Below you'll find the minimum direct gaps of 10 crystals that contain nitrogen. Everything was calculated in CP2K 2026.2 at the LDA level. All structures had already been relaxed with HSE06 before these calculations. Just to be clear, the mean atomic mass comes from the formula, not from the calculations.

```
crystal	mean atomic mass (u)	minimum direct gap (eV)
Mg3N2 (P6_3/mmc)	20.2	1.262
Y3Sc2InN6 (C2/m)	46.3	0.598
ZnAlNO (Pca2_1)	30.6	2.228
Zn2GaNO2 (Cmc2_1)	41.1	1.075
La2SeNF (C2/m)	78.0	2.236
Y3Sc2AlN6 (C2/m)	39.0	0.171
ZrZnN2 (P3m1)	46.2	2.650
Y3Sc2GaN6 (C2/m)	42.5	0.397
Sc6AsN5 (P31m)	34.6	1.712
HC2N3 (Cmc2_1)	11.2	4.872
```

As far as this table goes, mean atomic mass and minimum direct gap look unrelated. With mean atomic mass at 46.3 u and 46.2 u, Y3Sc2InN6 and ZrZnN2 are practically twins there, but not in minimum direct gap, where they have 0.598 eV and 2.650 eV.

Of all the crystals listed, HC2N3 comes out with the largest minimum direct gap, 4.872 eV, while Y3Sc2AlN6 has the smallest, 0.171 eV. In the series Y3Sc2AlN6 0.171 eV, Y3Sc2GaN6 0.397 eV, Y3Sc2InN6 0.598 eV, one element moves down its group, and minimum direct gap increases every time.